## Calculated Young's modulus and volume per atom of crystals that contain vanadium

The Young's modulus and volume per atom of 13 crystals that contain vanadium were calculated with PET-OMAD-S by means of UPET 0.3.1. The values are reported in the table below. No calculation enters the mean atomic mass, which is fixed by the formula of each crystal.

| crystal | structure | Young's modulus (GPa) | volume per atom (Å³) | mean atomic mass (u) |
|---|---|---|---|---|
| ZrNbV4 | Cm | 41.7 | 15.27 | 64.6 |
| V2AgBiO7 | C2 | 56.1 | 14.80 | 48.2 |
| V3Ag | Cu3Au type | 69.6 | 13.91 | 65.2 |
| HfV3Si4 | Pm | 248.4 | 13.86 | 55.5 |
| NbV2Si6 | C222 | 308.1 | 13.14 | 40.4 |
| TaNbV2O10 | P1 | 97.9 | 12.91 | 38.3 |
| V4AsPC2 | P-6m2 | 329.4 | 11.15 | 41.7 |
| V4AsPC2 | P-3m1 | 333.7 | 11.15 | 41.7 |
| V4InC3 | P6_3/mmc | 304.4 | 10.79 | 44.3 |
| HfTaVC3 | P3m1 | 449.8 | 10.59 | 74.4 |
| Ta2NbV2C5 | Imm2 | 384.1 | 10.15 | 61.7 |
| Ti2Ta2VC5 | R-3m | 426.8 | 10.08 | 56.9 |
| VW3N4 | P-6m2 | 398.1 | 9.70 | 82.3 |

The Young's modulus ranges from 41.7 GPa for ZrNbV4 to 449.8 GPa for HfTaVC3. A tendency is seen for the Young's modulus to decrease as the volume per atom increases: crystals with a larger volume per atom mostly show a lower Young's modulus.

Comparison of HfTaVC3 with VW3N4 shows a departure from this pattern. The volume per atom of HfTaVC3 is larger (10.59 Å³ compared with 9.70 Å³), whereas its Young's modulus is higher (449.8 GPa compared with 398.1 GPa). The comparison of V3Ag with HfV3Si4 is instructive. With a volume per atom of 13.91 Å³ and 13.86 Å³, respectively, the two are almost alike in this respect, but their Young's moduli of 69.6 GPa and 248.4 GPa are clearly distinct.